The table lists the volume per atom and density of 10 crystals of space group P6_3/mmc, calculated with AM05 in SIESTA 5.4.2. Mean atomic mass: computed from the formula, independent of the calculations.

```
crystal  volume per atom (Å³)  density (g/cm³)  mean atomic mass (u)
AlN                      9.83             3.46                    20
Cu                      11.16             9.45                    64
MgO                     11.40             2.94                    20
InNi2                   13.43             9.57                    77
ScAgO2                  13.67             5.61                    46
Pd                      14.44            12.24                   106
YCuO2                   15.24             5.02                    46
CaCuP                   18.08             4.12                    45
Zr3Al                   20.49             6.09                    75
CaCuSb                  22.80             5.47                    75
```

Of the crystals listed, Pd has the highest density (12.24 g/cm³) and MgO the lowest (2.94 g/cm³). Crystals with a higher density tend to have a higher mean atomic mass. A deviation: Cu has density 9.45 g/cm³ and mean atomic mass 64 u, while CaCuSb has density 5.47 g/cm³ and mean atomic mass 75 u. Although the density of Cu is higher, its mean atomic mass is lower. The crystal CaCuSb has the heavier atoms, yet it is the less dense of the two. This follows from the larger volume per atom of CaCuSb: 22.80 Å³, against 11.16 Å³ for Cu. Within the table, the 3 crystals that contain oxygen show a mean density of 4.52 g/cm³, compared with 7.20 g/cm³ for those that do not.